Mean nearest-neighbour distance and formation energy of crystals of space group P2_1

We calculated the mean nearest-neighbour distance and formation energy of 9 crystals of space group P2_1 with PBE, using VASP 6.6.1. The results are collected in the table.

| crystal | mean nearest-neighbour distance (Å) | formation energy (eV/atom) |
|---|---|---|
| HfVO4 | 1.924 | -2.8883 |
| InBiF4 | 2.280 | -2.1558 |
| Co3NiSi4 | 2.326 | -0.5705 |
| Ni2AsPS2 | 2.262 | -0.3416 |
| FeNiSiGe | 2.344 | -0.3244 |
| Ni2SbPS2 | 2.288 | -0.3002 |
| FePdSiGe | 2.368 | -0.2742 |
| InNiCuSb | 2.592 | -0.0528 |
| Si3Ge3Sn2 | 2.463 | 0.0893 |

Of the crystals in the table, Si3Ge3Sn2 had the highest formation energy (0.0893 eV/atom) and HfVO4 the lowest formation energy (-2.8883 eV/atom). In most cases, the crystals with the larger mean nearest-neighbour distance also showed the higher formation energy. An exception to this was found in InBiF4 compared with Ni2AsPS2: 2.280 Å against 2.262 Å for the mean nearest-neighbour distance, which is larger for InBiF4, but -2.1558 eV/atom against -0.3416 eV/atom for the formation energy, which is lower for InBiF4. The mean formation energy was -0.3179 eV/atom among the 5 crystals that contain nickel and -1.3073 eV/atom among the rest.